Listed below are 10 crystals of three elements. For each, the minimum direct gap, effective electron mass and mean nearest-neighbour distance were calculated with PBEsol, using VASP.

```
crystal,structure,minimum direct gap (eV),electron mass (mₑ),mean nearest-neighbour distance (Å)
Cd4Te3Se,P3m1,0.32,0.05,2.7438
AlBAs2,I2_12_12_1,0.77,0.34,2.1959
Zn5Te2Se3,Imm2,0.77,0.08,2.4752
Ti3GeO8,Pmmm,1.39,0.61,1.9281
NaLi5P2,P3m1,1.63,0.34,2.5126
Zr3SiO8,Pmm2,2.68,0.56,1.9054
SrHfO3,P6_3/mmc,3.66,0.57,2.1596
MgMoO4,I4_1/amd,3.68,1.53,1.8130
LuGaO3,R-3c,3.76,0.37,2.0027
Cs2NaF3,P-3m1,5.56,0.42,2.7219
```

The effective electron mass and the mean nearest-neighbour distance tend to move in opposite directions. Where the effective electron mass is larger, the mean nearest-neighbour distance is mostly smaller. Against the trend, the mean nearest-neighbour distance of Cs2NaF3 is larger than that of AlBAs2, at 2.7219 Å against 2.1959 Å. This holds although the effective electron mass of Cs2NaF3 is larger, at 0.42 mₑ against 0.34 mₑ. The largest mean nearest-neighbour distance in the table belongs to Cd4Te3Se, at 2.7438 Å. The smallest belongs to MgMoO4, at 1.8130 Å.